### Calculated mean nearest-neighbour distance and maximum atomic spin moment for films with (101) faces that contain arsenic

For each of 6 films with (101) faces that contain arsenic, the mean nearest-neighbour distance and maximum atomic spin moment were calculated with PBE in VASP and entered in the table below.

\begin{tabular}{lrrrr}
\hline
crystal & crystal structure & film & mean nearest-neighbour distance (Å) & max. spin moment of an atom (μB) \\
\hline
CaCo2As2(101) & I4/mmm & 7.5 Å & 2.404 & 0.0 \\
BaCo2As2(101) & I4/mmm & 3.8 Å & 2.474 & 0.9 \\
CaFe2AsP(101) & – & 7 Å, As at the surface & 2.357 & 1.9 \\
SrFe2As2(101) & I4/mmm & 3.8 Å & 2.529 & 2.0 \\
KFe2As2(101) & I4/mmm & 7.2 Å & 2.520 & 2.3 \\
BaCr2As2(101) & I4/mmm & 11.8 Å & 2.623 & 3.3 \\
\hline
\end{tabular}

Sorting the table by maximum atomic spin moment shows the mean nearest-neighbour distance increasing for the most part. A departure from this is found for CaFe2AsP(101) and CaCo2As2(101). Although the maximum atomic spin moment of CaFe2AsP(101) is larger (1.9 μB versus 0.0 μB), its mean nearest-neighbour distance is smaller (2.357 Å versus 2.404 Å).